## Worked example with crystals that contain fluorine and their effective electron masses

For this exercise we took 11 crystals that contain fluorine and calculated their effective electron masses with PBE, using VASP. The results are in the table. Unlike the other columns, the mean atomic mass needed no calculation. We worked it out from the formula.

```
crystal                    mean atomic mass (u)  electron mass (mₑ)
NaMgF3 (cubic perovskite)                  20.9               0.554
LiZnF3 (Cmcm)                              25.9               0.570
Li2SbOF5 (P3_1)                            27.4               0.845
KNaBr2F8 (I422)                            31.2               1.252
SrMgF4 (Cmc2_1)                            31.3               0.545
RbK3F4 (Cmmm)                              34.8               0.532
BaSiF6 (P2/m)                              34.9               0.584
SbF3 (Fm-3m)                               44.7               0.521
LaLuY2N3F3 (Pm)                            59.1               0.853
LuAgF4 (R-3m)                              59.8               0.576
Cs2CdHgF6 (Fm-3m)                          69.3               0.398
```

The effective electron mass was largest for KNaBr2F8 at 1.252 mₑ and smallest for Cs2CdHgF6 at 0.398 mₑ. We also compared the mean atomic mass with the effective electron mass, but in this table the two showed no clear relation. KNaBr2F8 and SrMgF4 had nearly the same mean atomic mass (31.2 u and 31.3 u), but their effective electron mass differed clearly: 1.252 mₑ against 0.545 mₑ.